**Formation energy and Poisson's ratio in crystals of space group P-1 that contain carbon, calculated values**

The table lists formation energy and Poisson's ratio for 14 crystals of space group P-1 that contain carbon. All values were calculated with rVV10 in the unnamed plane-wave code.

```
crystal,formation energy (eV/atom),Poisson's ratio
H16Se2C11,-0.0815,0.354
TeH2C6S2I2,0.1892,0.317
HgH4C3NCl2,-0.3060,0.331
H7C14BrN2,-0.0081,0.334
H13C16NO2,-0.2521,0.360
PH2C8OF3,-0.4431,0.331
C4S3F4,-0.5305,0.343
HgH4C3I2N,-0.2420,0.325
PbH22C16Br6N2F2,-0.3564,0.372
H7C14IN2,0.0028,0.320
Te2H16C11,-0.0467,0.328
SnH22C16Br6N2F2,-0.3785,0.375
Te2H3C4NO,-0.0100,0.282
C4S3Br4,0.0185,0.320
```

The Poisson's ratio mostly runs against the formation energy. A higher formation energy tends to mean a lower Poisson's ratio. An example that breaks the trend is H7C14BrN2, whose formation energy of -0.0081 eV/atom is higher than the -0.2420 eV/atom of HgH4C3I2N, but whose Poisson's ratio of 0.334 is higher than the 0.325 of HgH4C3I2N. Formation energy ranges from -0.5305 eV/atom for C4S3F4 to 0.1892 eV/atom for TeH2C6S2I2. Mean formation energy: -0.4271 eV/atom for the 4 crystals that contain fluorine, -0.0736 eV/atom for the rest.